This entry holds the density of states near the Fermi level, formation energy and mean nearest-neighbour distance of 14 crystals of four elements, as calculated with PBEsol in VASP 6.6.1.

```
crystal       structure  DOS within 0.2 eV of the Fermi level (states/eV per atom)  formation energy (eV/atom)  mean nearest-neighbour distance (Å)
NbW2MoC4           Cmm2                                                       0.36                      −0.200                                 2.18
Cr2FeRuN         P4/mmm                                                       1.19                      −0.198                                 2.01
YScBN3             I4mm                                                       0.05                      −0.812                                 1.66
MnFeCo2Ni4        P-4m2                                                       1.02                      −0.036                                 2.45
Cs2ScTlCl6       P4/mmm                                                       0.16                      −1.773                                 2.80
In2Ni3Pd3Sb2       Pmm2                                                       0.51                      −0.246                                 2.56
SrAg4BiSb           R3m                                                       0.19                      −0.263                                 2.90
Mg2MoAs2F         P-6m2                                                       0.30                      −0.893                                 2.22
Cd2Sn2TeSe3      P4/mmm                                                       0.19                      −0.392                                 2.93
La6ZnAlC2        P4/mmm                                                       1.06                      −0.107                                 2.77
Sr2MnBiO6         Fm-3m                                                       0.13                      −2.072                                 2.11
BaNb2PbO6        P4/mmm                                                       0.30                      −2.537                                 2.19
RbLaSn2S6        P4/mmm                                                       0.17                      −0.903                                 2.69
Zn4Cu2AuPt         Pmmm                                                       0.27                      −0.235                                 2.61
```

On the whole, the density of states near the Fermi level rises with the formation energy: where the formation energy is higher, the density of states near the Fermi level is mostly higher too. Compare YScBN3 and BaNb2PbO6: formation energy −0.812 eV/atom and −2.537 eV/atom, density of states near the Fermi level 0.05 states/eV per atom and 0.30 states/eV per atom. Here the crystal with the higher formation energy has the lower density of states near the Fermi level, against the trend. Some of these crystals exist only on paper, and calculations of this kind cannot show whether all of them can be made.